Computed elastic constant C11 and Young's modulus of crystals of four elements

We calculated the elastic constant C11 and Young's modulus of 19 crystals of four elements with r2SCAN in the unnamed code. The table reports the results.

| crystal | C11 (GPa) | Young's modulus (GPa) |
|---|---|---|
| AlCu2AgTe4 (I-42m) | 60.5 | 28 |
| MgHgTeSe (P3m1) | 65.7 | 39 |
| Mg2Cd2TeSe3 (P3m1) | 67.8 | 41 |
| BaCa3Sb2O (I4mm) | 91.5 | 64 |
| ScAlBi2O6 (P-6m2) | 195.9 | 132 |
| Fe7RhRe4Si4 (P-43m) | 297.9 | 174 |
| Sc2AlBiO6 (R3) | 302.2 | 186 |
| Ba3ZrPb2O9 (P-3m1) | 241.1 | 200 |
| AlGaCu2O4 (R-3m) | 286.2 | 201 |
| BaCaSn2O6 (P4/mmm) | 307.5 | 239 |
| Zr3HfAl2C2 (P3m1) | 282.6 | 246 |
| Li2TaNbO6 (R-3) | 282.6 | 260 |
| HfTiAsC (P4/mmm) | 282.6 | 265 |
| Ba2NbAlO6 (P4/mmm) | 321.1 | 277 |
| ZrNbMoC2 (R3m) | 439.3 | 328 |
| Y2Sc5InN8 (P4/mmm) | 359.9 | 336 |
| ZrTi2NbN4 (P4mm) | 497.1 | 418 |
| Zr2NbCN2 (P3m1) | 486.5 | 426 |
| Nb2WCN2 (P3m1) | 626.3 | 576 |

On the whole, the crystals with the higher Young's modulus are also those with the higher elastic constant C11. One exception is Zr3HfAl2C2. Its Young's modulus of 246 GPa exceeds the 186 GPa of Sc2AlBiO6, but its elastic constant C11 (282.6 GPa) is lower than that of Sc2AlBiO6 (302.2 GPa).

Among these crystals, Nb2WCN2 reaches the highest elastic constant C11. The crystal with the lowest elastic constant C11 is AlCu2AgTe4. A mean elastic constant C11 of 64.7 GPa holds for the 3 crystals that contain tellurium. The rest have a mean of 331.3 GPa. A calculation of this kind does not prove that a crystal can be made. Some of the crystals here exist only on paper.